Computed density, formation energy and mean nearest-neighbour distance for crystals of three elements

Using CP2K 2026.2 and rev-vdW-DF2, we obtained the density, formation energy and mean nearest-neighbour distance of 14 crystals of three elements, listed in the table that follows. The mean atomic mass in the table is not a calculated quantity. It follows directly from the chemical formula.

<table>
<tr><th>crystal</th><th>structure</th><th>mean atomic mass (u)</th><th>density (g/cm³)</th><th>formation energy (eV/atom)</th><th>mean nearest-neighbour distance (Å)</th></tr>
<tr><td>AlBN2</td><td>P-6m2</td><td>16.45</td><td>2.199</td><td>−0.581</td><td>1.66</td></tr>
<tr><td>Si4GeC3</td><td>Amm2</td><td>27.63</td><td>3.575</td><td>0.209</td><td>1.97</td></tr>
<tr><td>Zr4C3N</td><td>Pm-3m</td><td>51.87</td><td>6.702</td><td>−1.292</td><td>2.34</td></tr>
<tr><td>Sc3InC</td><td>Pm-3m</td><td>52.34</td><td>4.680</td><td>−0.750</td><td>2.45</td></tr>
<tr><td>Al2Cu5Ag</td><td>R-3m</td><td>59.95</td><td>7.471</td><td>−0.105</td><td>2.52</td></tr>
<tr><td>Mo2SeS3</td><td>P2_1/m</td><td>61.18</td><td>5.368</td><td>−0.940</td><td>2.44</td></tr>
<tr><td>Zr2TaC3</td><td>P-3m1</td><td>66.57</td><td>8.964</td><td>−0.955</td><td>2.29</td></tr>
<tr><td>Hf2Ru5N7</td><td>C2/m</td><td>68.60</td><td>11.096</td><td>−0.281</td><td>2.12</td></tr>
<tr><td>Zn3SnSe4</td><td>P4/mmm</td><td>78.84</td><td>6.036</td><td>−0.397</td><td>2.66</td></tr>
<tr><td>WSeS</td><td>R3m</td><td>98.29</td><td>8.414</td><td>−0.766</td><td>2.47</td></tr>
<tr><td>HfPdSe4</td><td>P2/m</td><td>100.13</td><td>7.104</td><td>−0.767</td><td>2.60</td></tr>
<tr><td>ZnIn2Ag</td><td>Heusler</td><td>100.72</td><td>7.684</td><td>0.097</td><td>3.05</td></tr>
<tr><td>BaLiBi</td><td>P-6m2</td><td>117.75</td><td>5.740</td><td>−0.815</td><td>3.14</td></tr>
<tr><td>NbW3Te8</td><td>P-6m2</td><td>138.77</td><td>8.612</td><td>−0.068</td><td>2.78</td></tr>
</table>

At the top end of the mean nearest-neighbour distance values sits BaLiBi with 3.14 Å. At the bottom end is AlBN2 with 1.66 Å. Crystals with a larger mean nearest-neighbour distance mostly show a higher mean atomic mass too, although not every pair need follow this.

One exception is given by Sc3InC and Hf2Ru5N7: the mean nearest-neighbour distance is larger for Sc3InC (2.45 Å) than for Hf2Ru5N7 (2.12 Å), while the mean atomic mass is lower for Sc3InC (52.34 u) than for Hf2Ru5N7 (68.60 u). Al2Cu5Ag and Zr2TaC3 form a further exception. At 2.52 Å, Al2Cu5Ag has a larger mean nearest-neighbour distance than Zr2TaC3, which reaches 2.29 Å. Its mean atomic mass, however, is lower than that of Zr2TaC3, with 59.95 u against 66.57 u.